For 8 crystals of space group Amm2, the density and formation energy were calculated with PBEsol using VASP and are given below.

| crystal | density (g/cm³) | formation energy (eV/atom) |
|---|---|---|
| CaTaNb2O6 | 6.7 | -2.410 |
| ScGe2BiO6 | 5.7 | -1.577 |
| Ti4Ta4CN7 | 10.6 | -1.456 |
| W3Mo2N5 | 13.5 | -0.406 |
| Ni5PdGe3 | 9.4 | -0.361 |
| TaCuSe3 | 8.0 | -0.263 |
| Mg10TlAs | 3.3 | -0.048 |
| Zn3Ga2Hg3 | 10.2 | 0.099 |

A plot of the density against the formation energy would show no clear trend for this set. Zn3Ga2Hg3 shows the highest formation energy in the table, 0.099 eV/atom, while CaTaNb2O6 shows the lowest, -2.410 eV/atom. Some of these crystals exist only on paper, and calculations of this kind do not show which of them can be made.